The table below lists the gap between filled and empty levels and substitution energy of 11 point defects in crystals that contain oxygen, all of which were calculated with r2SCAN in the unnamed plane-wave code.

| crystal | crystal structure | defect | gap between filled and empty levels (eV) | substitution energy (eV) |
|---|---|---|---|---|
| Ti4Bi2O11 | C2/m | Se-doped, cell of 34 atoms | 2.403 | 5.13 |
| ZnWO4 | P2/c | As-doped, cell of 24 atoms | 1.133 | 6.26 |
| Bi2TeO2 | I4/mmm | As-doped, cell of 25 atoms | 0.000 | 1.64 |
| Zn2BiSbO6 | R-3 | F-doped, cell of 30 atoms | 0.000 | 0.26 |
| ZnGeO3 | R3c | Ga-doped, cell of 40 atoms | 0.000 | 0.74 |
| MgZn3O4 | Cm | Ga-doped, −2.4% biaxial strain in the (11-20) plane, cell of 32 atoms | 0.000 | 0.25 |
| Ba2LaTaO6 | R-3 | Ti-doped, cell of 40 atoms | 0.000 | 2.74 |
| Sc2O3 | R-3c | N-doped, cell of 40 atoms | 1.505 | 5.60 |
| Y3TaO7 | Cmcm | Mo-doped, cell of 44 atoms | 0.743 | 3.96 |
| In2Si2O7 | C2/m | B-doped, cell of 44 atoms | 0.821 | 4.31 |
| ScAlIn2O6 | R3 | Zn-doped, cell of 40 atoms | 0.000 | 6.11 |

In most cases, the crystals whose substitution energy is higher are also those whose gap between filled and empty levels is larger. This tendency does not hold everywhere. Zn-doped ScAlIn2O6 has a higher substitution energy than Mo-doped Y3TaO7 (6.11 eV against 3.96 eV), yet its gap between filled and empty levels of 0.000 eV is smaller than the 0.743 eV of Mo-doped Y3TaO7. A further exception appears in the comparison of As-doped ZnWO4 with Se-doped Ti4Bi2O11, where the higher substitution energy belongs to As-doped ZnWO4 (6.26 eV as opposed to 5.13 eV) even though the gap between filled and empty levels of As-doped ZnWO4, 1.133 eV, is smaller than that of Se-doped Ti4Bi2O11, 2.403 eV. Among these crystals, As-doped ZnWO4 has the highest substitution energy, at 6.26 eV, while Ga-doped MgZn3O4 has the lowest, at 0.25 eV. The mean substitution energy of the 4 crystals that contain zinc is 1.88 eV. The crystals that remain have a mean substitution energy of 4.21 eV. Defect energies are reported for neutral defects, with atoms exchanged against the pure elements.